# Calculated density, lattice parameter a and formation energy of crystals with the fluorite structure

Here we look at 8 crystals with the fluorite structure. Their density, lattice parameter a and formation energy were calculated in SIESTA 5.4.2 with AM05, and the table below shows the results. The mean atomic mass in the table is not a result of the calculations, since it follows directly from the chemical formula.

| crystal | density (g/cm³) | a (Å) | formation energy (eV/atom) | mean atomic mass (u) |
|---|---|---|---|---|
| WSi2 | 8.053 | 5.828 | 0.50 | 80 |
| HfSi2 | 6.626 | 6.173 | 0.19 | 78 |
| TaAl2 | 6.585 | 6.188 | 0.68 | 78 |
| ZrO2 | 6.256 | 5.077 | −3.47 | 41 |
| NiCu2 | 7.907 | 5.384 | 0.64 | 62 |
| NbAl2 | 4.122 | 6.186 | 0.56 | 49 |
| NiW2 | 15.278 | 5.702 | 0.87 | 142 |
| SiO2 | 4.241 | 4.548 | −1.73 | 20 |

Of all the crystals here, NiW2 has the highest formation energy (0.87 eV/atom), while ZrO2 has the lowest (−3.47 eV/atom). Crystals with a higher mean atomic mass tend to have a higher formation energy as well. You can see an exception in WSi2 and NiCu2: WSi2 has the higher mean atomic mass of the two, 80 u compared with 62 u, and still its formation energy (0.50 eV/atom) is lower than that of NiCu2 (0.64 eV/atom).